Here we collect 10 crystals of the Cu3Au type and list their product of resistivity and mean free path and mean nearest-neighbour distance. All values were calculated with PBEsol, using the unnamed plane-wave code.

\begin{tabular}{lrr}
\hline
crystal & resistivity × mean free path (×10⁻¹⁶ Ω m²) & mean nearest-neighbour distance (Å) \\
\hline
HfIr3 & 7.7 & 2.774 \\
Sc3In & 11.5 & 3.154 \\
Zr3Hf & 6.0 & 3.148 \\
Al3Mo & 8.3 & 2.762 \\
TiIr3 & 7.6 & 2.710 \\
TaAg3 & 7.3 & 2.895 \\
HfAl3 & 8.6 & 2.866 \\
Li3Si & 8.1 & 2.766 \\
TiZn3 & 9.0 & 2.726 \\
Ta3Ag & 6.6 & 2.905 \\
\hline
\end{tabular}

The mean nearest-neighbour distance runs from 2.710 Å for TiIr3 up to 3.154 Å for Sc3In. Knowing the product of resistivity and mean free path of a crystal here tells you little about its mean nearest-neighbour distance.